Computed volume per atom and density of selected crystals of space group F222

For 10 crystals of space group F222, volume per atom and density were computed at the PBEsol level using VASP and are summarized in the table.

```
crystal	volume per atom (Å³)	density (g/cm³)
Ta3SbSe16I2	27.24	6.046
MgGaIn2	22.03	6.099
CdHgP4	21.79	5.548
AlGa2Sb2As	21.41	6.268
Mg2GaIn	20.71	4.674
ScNbAl2Sb2	19.30	6.244
ScVAl2Sb2	18.65	5.838
ZrVGe4	16.03	7.471
TiTaSi4	14.07	6.713
VMoSi4	12.93	5.549
```

The density ranges from 4.674 g/cm³ for Mg2GaIn to 7.471 g/cm³ for ZrVGe4. No clear relation between volume per atom and density is apparent in this set. The relation used is density = 1.6605 × mean atomic mass / volume per atom, with mass in u, volume in Å³ and density in g/cm³.